**Results for band gaps of crystals of space group P6_3mc**

This table contains 11 crystals of space group P6_3mc. Their band gaps were computed in GPAW with HSE06@PBE. All calculations were performed on structures previously relaxed with PBE. The mean atomic mass is included for reference and follows from the formula rather than from the calculations.

| crystal | band gap (eV) | mean atomic mass (u) |
|---|---|---|
| ZnCdTe2 | 1.4 | 108 |
| Cd2HgS3 | 1.2 | 87 |
| K6HgTe4 | 2.0 | 86 |
| K6ZnTe4 | 2.3 | 74 |
| CdS | 1.9 | 72 |
| Mg3Te2Se | 2.6 | 68 |
| LiZnSb | 0.9 | 65 |
| SiSn6O8 | 2.6 | 58 |
| CdHClO | 3.8 | 41 |
| AlGa2N3 | 3.6 | 35 |
| PH4F | 7.2 | 9 |

Of all entries, PH4F has the largest band gap, at 7.2 eV, while LiZnSb has the smallest, at 0.9 eV. Where the mean atomic mass is higher, the band gap is mostly smaller. This tendency is not followed by K6HgTe4 and LiZnSb. Although K6HgTe4 has the higher mean atomic mass (86 u, compared with 65 u for LiZnSb), its band gap of 2.0 eV is larger than the 0.9 eV of LiZnSb.